The density of states near the Fermi level and change in volume per atom shown below for 13 point defects in crystals that contain zirconium were calculated with PBEsol, with every run done in VASP.

```
crystal     crystal structure                      defect  DOS within 0.4 eV of the Fermi level (states/eV per atom)  change in volume (%)
Zr2As3Se                 P4mm   S-doped, cell of 24 atoms                                                        0.2                -0.810
Zr3CN2                  P-6m2                    5.56% Mo                                                        0.3                -1.136
ZrTa2C3                 P-3m1  Ti-doped, cell of 24 atoms                                                        0.3                -0.612
Zr4Hf3C2N5               I4mm                       10% O                                                        0.3                -0.019
Zr6CN5                   P2/m   P-doped, cell of 24 atoms                                                        0.3                 4.151
Zr2HfN3                 P-3m1                      25% Ta                                                        0.3                -2.067
Zr2Hf3N5                 C2/m                       20% O                                                        0.3                 0.125
Sr2ZrRuO6                I4/m                     8.33% F                                                        0.3                 1.088
ZrTi2N3                I4/mmm  Mo-doped, cell of 30 atoms                                                        0.4                -1.689
ZrMoN2                  P-6m2                    11.1% Hf                                                        0.5                -0.181
ZrH                  P4_2/mmc                    6.25% Hf                                                        0.5                -0.375
Zr2Cu                  I4/mmm  Au-doped, cell of 27 atoms                                                        0.7                 1.250
ZrCo2             cubic Laves                      25% Hf                                                        1.2                -0.439
```

The change in volume per atom ranges from -2.067 % for Zr2HfN3 with 25% Ta to 4.151 % for P-doped Zr6CN5. We see no consistent pattern linking density of states near the Fermi level to change in volume per atom among these crystals.